Results for crystals with the rock-salt structure: volumes per atom

Using UPET at the PET-OMat-S level, we calculated the volumes per atom of 7 crystals with the rock-salt structure. The table summarizes the results. The mean atomic mass requires no calculation, as the formula determines it.

```
crystal,volume per atom (Å³),mean atomic mass (u)
TbTe,29.509,143
HgSe,24.519,140
AsTe,26.013,101
CdSe,23.744,96
LaP,27.711,85
NdN,17.212,79
ZnSe,19.474,72
```

At the extremes of volume per atom lie TbTe, with 29.509 Å³, and NdN, with 17.212 Å³. Crystals with a larger volume per atom tend to have a higher mean atomic mass as well. The trend does not hold for LaP and HgSe. Although the volume per atom of LaP is larger (27.711 Å³ versus 24.519 Å³), its mean atomic mass, 85 u, is lower than that of HgSe, 140 u. Along the series ZnSe 19.474 Å³, CdSe 23.744 Å³, HgSe 24.519 Å³, where one element moves down its group, the volume per atom rises at each step.